Crystals of space group C2/c: band gaps

Here are 10 crystals of space group C2/c together with their band gaps. These values are calculated, not measured: the method is PBEsol, and the program is CP2K. All crystal structures were first relaxed with r2SCAN, and the calculations were then done on those structures. One column is different: the mean atomic mass is simply taken from the formula of each crystal.

```
crystal    band gap (eV)  mean atomic mass (u)
LiNbO3               3.6                    30
NaLiNb2O6            3.8                    31
YNbO4                3.6                    41
FeSbO2F2             0.8                    41
BaN2                 0.0                    55
AgSbS2               1.3                    73
Hf2N2O               2.1                    80
PtP2                 0.0                    86
Cd2As3I              0.7                    96
RhRu2                0.0                   102
```

Now compare mean atomic mass with band gap. On the whole, the crystals with a higher mean atomic mass are the ones whose band gap is smaller. Compare Hf2N2O and FeSbO2F2. Hf2N2O has the higher mean atomic mass, 80 u against 41 u. But its band gap, 2.1 eV, is larger than the 0.8 eV of FeSbO2F2.